Here I report calculated Young's modulus and mean nearest-neighbour distance for 13 crystals of space group Amm2 that contain sulfur. All values come from PBEsol calculations carried out in VASP 6.6.1.

| crystal | Young's modulus (GPa) | mean nearest-neighbour distance (Å) |
|---|---|---|
| Zn4TeS3 | 80 | 2.3600 |
| Y3BiSeSO4 | 76 | 2.4027 |
| Zn4Te2SeS | 70 | 2.4417 |
| ZnCd2HgS4 | 53 | 2.4296 |
| Mg2ZnCdSeS3 | 53 | 2.4282 |
| ZnCdHg2S4 | 53 | 2.4303 |
| Mg2Cd2SeS3 | 46 | 2.4849 |
| Cd4SeS3 | 46 | 2.5386 |
| RbNbS3 | 46 | 2.4994 |
| Mg3ZnTeSe2S | 45 | 2.5191 |
| ZnCd3TeSe2S | 44 | 2.5541 |
| Cd4TeSeS2 | 42 | 2.5818 |
| ZnCd3Te3S | 40 | 2.6253 |

Crystals with a higher Young's modulus tend to have a smaller mean nearest-neighbour distance. An exception: Zn4Te2SeS has a higher Young's modulus than ZnCd2HgS4 (70 GPa against 53 GPa), yet its mean nearest-neighbour distance of 2.4417 Å is larger than the 2.4296 Å of ZnCd2HgS4. Among the crystals, 8 contain cadmium. Their mean Young's modulus is 47 GPa, compared with 63 GPa for the others. I find the highest Young's modulus for Zn4TeS3 and the lowest for ZnCd3Te3S, at 80 GPa and 40 GPa respectively.